The numbers below are calculated, not measured: distance to the site's neighbours and maximum gap near the Fermi level for 14 point defects in crystals that contain gallium, obtained with r2SCAN in VASP.

| crystal | crystal structure | defect | mean distance to neighbours (Å) | max. gap near the Fermi level (eV) |
|---|---|---|---|---|
| Al3Ga3Sb4As2 | Cm | Sn-doped, cell of 24 atoms | 2.625 | 0.32 |
| Ga3InAs4 | P3m1 | P-doped, cell of 48 atoms | 2.410 | 0.33 |
| AlGa2Sb2As | Cmc2_1 | 25% Te | 2.754 | 0.35 |
| GaIn5N6 | P31m | Zn-doped, cell of 36 atoms | 2.090 | 0.39 |
| AlGa2InSb4 | Pmm2 | 25% Ge | 2.576 | 0.41 |
| GaBP2 | P-4m2 | 25% Si | 2.260 | 0.42 |
| Al7GaSb4As4 | Cm | 7.14% Cd | 2.697 | 0.53 |
| GaSb3Te2Se4 | – | Br-doped, sheet, cell of 20 atoms | 3.107 | 0.67 |
| Al2GaIn3N6 | P3m1 | Zn-doped, cell of 36 atoms | 2.018 | 0.84 |
| Ga2InN3 | P6_3mc | Al-doped, cell of 36 atoms | 1.930 | 0.99 |
| GaIn3P4 | P-43m | 6.25% Te | 2.825 | 1.07 |
| GaAlAs2 | Cm | Se-doped, cell of 32 atoms | 2.555 | 1.47 |
| LiGa2AgTe4 | I-4 | K-doped, cell of 32 atoms | 3.155 | 1.49 |
| AlGaAsP | Pmm2 | 12.5% Se | 2.550 | 1.53 |

Sorting by distance to the site's neighbours doesn't put the maximum gap near the Fermi level values in any recognisable order for this table. The largest distance to the site's neighbours in the table belongs to K-doped LiGa2AgTe4 (3.155 Å). The smallest belongs to Al-doped Ga2InN3 (1.930 Å).